For each of 8 films with (001) faces that contain oxygen, the table gives the surface energy, mean nearest-neighbour distance and net spin moment per atom as calculated with PBEsol in VASP.

| crystal | crystal structure | film | surface energy (J/m²) | mean nearest-neighbour distance (Å) | net moment per atom (μB) |
|---|---|---|---|---|---|
| MnO2(001) | rutile | 5.7 Å | 1.70 | 1.773 | 1.00 |
| VO2(001) | Pnma | 12.6 Å | 1.09 | 1.802 | 0.33 |
| NiWO4(001) | P2/c | 9.8 Å | 1.35 | 1.855 | 0.33 |
| Ta2CoO6(001) | P4_2/mnm | 9.0 Å | 2.20 | 1.880 | 0.33 |
| Ti3O5(001) | Cmcm | 14.9 Å | 1.11 | 1.898 | 0.00 |
| LiFeO2(001) | I4_1/amd | 4.1 Å | 0.74 | 1.996 | 1.04 |
| Sr2VO4(001) | I4/mmm | 18.8 Å | 0.67 | 2.096 | 0.11 |
| MnO(001) | rock salt | 6.5 Å | 0.62 | 2.170 | 2.35 |

Crystals with a larger mean nearest-neighbour distance tend to have a lower surface energy. Ta2CoO6(001) is an exception: its mean nearest-neighbour distance is larger than that of VO2(001) (1.880 Å against 1.802 Å), yet its surface energy is higher (2.20 J/m² against 1.09 J/m²). The largest mean nearest-neighbour distance in the table belongs to MnO(001), at 2.170 Å, and the smallest to MnO2(001), at 1.773 Å.